Density and maximum atomic spin moment of crystals of space group C2/m

This brief collects calculated values of density and maximum atomic spin moment for 11 crystals of space group C2/m. All calculations were done with PBEsol in VASP.

| crystal | density (g/cm³) | max. spin moment of an atom (μB) |
|---|---|---|
| Fe2Ni5 | 9.07 | 2.6 |
| Co3Cu2 | 9.37 | 1.6 |
| FeCo6Pt7 | 16.21 | 2.9 |
| VMnInB2 | 7.53 | 0.2 |
| Sr2FeTeO6 | 4.94 | 1.9 |
| Mn3CrAgO8 | 4.75 | 2.7 |
| Ti2TaNbO8 | 6.22 | 0.3 |
| CsCrF3 | 4.14 | 3.6 |
| Al3CoIr2 | 11.36 | 0.1 |
| Gd2O3 | 8.50 | 6.8 |
| Y5Mo2O12 | 5.59 | 0.3 |

There is no clear connection between the density and the maximum atomic spin moment of these crystals.

Not all of these crystals have necessarily been made. Calculations like these cannot tell, and some exist only on paper.